# Maximum atomic spin moment and Fermi velocity across crystals of two elements

Calculations with WC in Quantum ESPRESSO supplied the maximum atomic spin moment and Fermi velocity shown for the 6 crystals of two elements in this table. All structures were first relaxed with PBE, and the properties were then calculated on those geometries. Unlike the other columns, the mean atomic mass comes from the formula alone and not from the calculations.

| crystal | max. spin moment of an atom (μB) | mean atomic mass (u) | mean Fermi velocity (×10⁵ m/s) |
|---|---|---|---|
| Ni3Pd (P-6m2) | 0.8 | 70.6 | 1.885 |
| Co3Ru (P-6m2) | 1.8 | 69.5 | 2.840 |
| Co3Pd (P-6m2) | 1.8 | 70.8 | 2.902 |
| FeO (rock salt) | 3.5 | 35.9 | 3.101 |
| Fe3Pt (Cu3Au type) | 2.8 | 90.7 | 3.151 |
| FePt (P4/mmm) | 3.0 | 125.5 | 5.011 |

There is a broad tendency for the maximum atomic spin moment to follow the Fermi velocity, so that a higher Fermi velocity mostly comes with a larger maximum atomic spin moment. Not every pair follows it, however. For Fe3Pt the Fermi velocity is 3.151 ×10⁵ m/s and for FeO it is 3.101 ×10⁵ m/s, so Fe3Pt has the higher Fermi velocity, but its maximum atomic spin moment of 2.8 μB is smaller than the 3.5 μB found for FeO. Separating out the 3 crystals that contain iron gives a mean Fermi velocity of 3.754 ×10⁵ m/s for that group and 2.542 ×10⁵ m/s for the remainder.